For 9 crystals of three elements, the density and bulk modulus were calculated with MACE-MPA-0. The calculations were run in MACE, and the results are collected in the table. No calculation is needed for the mean atomic mass, which is given by the formula.

\begin{tabular}{lrrr}
\hline
crystal & density (g/cm³) & bulk modulus (GPa) & mean atomic mass (u) \\
\hline
HfFeNi (P-4m2) & 11.5 & 170 & 98 \\
TaSiC2 (P6\_3mc) & 7.8 & 165 & 58 \\
Al5PtW2 (P4/mmm) & 9.6 & 185 & 87 \\
FePt6Si (P4/mmm) & 17.4 & 243 & 157 \\
Hf3V2N5 (Immm) & 10.9 & 226 & 71 \\
Na2GeS3 (Cmc2\_1) & 2.3 & 28 & 36 \\
CoNiCu2 (P2/m) & 8.9 & 164 & 61 \\
Ta2FeRu (P4/mmm) & 14.3 & 229 & 130 \\
Al2Cu3Ag3 (R-3m) & 7.9 & 109 & 71 \\
\hline
\end{tabular}

A tendency can be seen for the density to be higher in crystals whose bulk modulus is higher. An exception is found for TaSiC2 and CoNiCu2: the bulk modulus of TaSiC2 is higher (165 GPa against 164 GPa), yet its density is lower (7.8 g/cm³ against 8.9 g/cm³). The bulk modulus of FePt6Si, 243 GPa, is the highest value in the table. At the other end, 28 GPa is obtained for Na2GeS3.